We calculate the formation energy, density of states near the Fermi level and volume per atom of 8 crystals of space group P-6m2 with r2SCAN+rVV10 in the unnamed plane-wave code, and the following table reports the results.

| crystal | formation energy (eV/atom) | DOS within 0.2 eV of the Fermi level (states/eV per atom) | volume per atom (Å³) |
|---|---|---|---|
| HfIn2CdO6 | -2.05 | 0.1 | 13.65 |
| AlRu5 | -0.12 | 0.7 | 13.46 |
| Pd4SiGe | -0.44 | 0.4 | 14.35 |
| CdSnO2 | -1.17 | 0.2 | 16.75 |
| TaMoS4 | -1.16 | 0.4 | 18.83 |
| Ni4SiGe | -0.36 | 0.6 | 10.98 |
| NiRu5 | 0.06 | 0.9 | 12.99 |
| Pt4SiGe | -0.31 | 0.4 | 15.10 |

- The density of states near the Fermi level and the formation energy largely move together: where the density of states near the Fermi level is higher, the formation energy is usually higher too.
- One exception concerns Ni4SiGe and Pt4SiGe: Ni4SiGe has the higher density of states near the Fermi level, 0.6 states/eV per atom compared with 0.4 states/eV per atom, but its formation energy, -0.36 eV/atom, is lower than the -0.31 eV/atom of Pt4SiGe.
- NiRu5 shows the highest formation energy in the table (0.06 eV/atom), while HfIn2CdO6 shows the lowest (-2.05 eV/atom).
- We find no steady trend in the formation energy when a single element moves down its group: Ni4SiGe -0.36 eV/atom, Pd4SiGe -0.44 eV/atom, Pt4SiGe -0.31 eV/atom.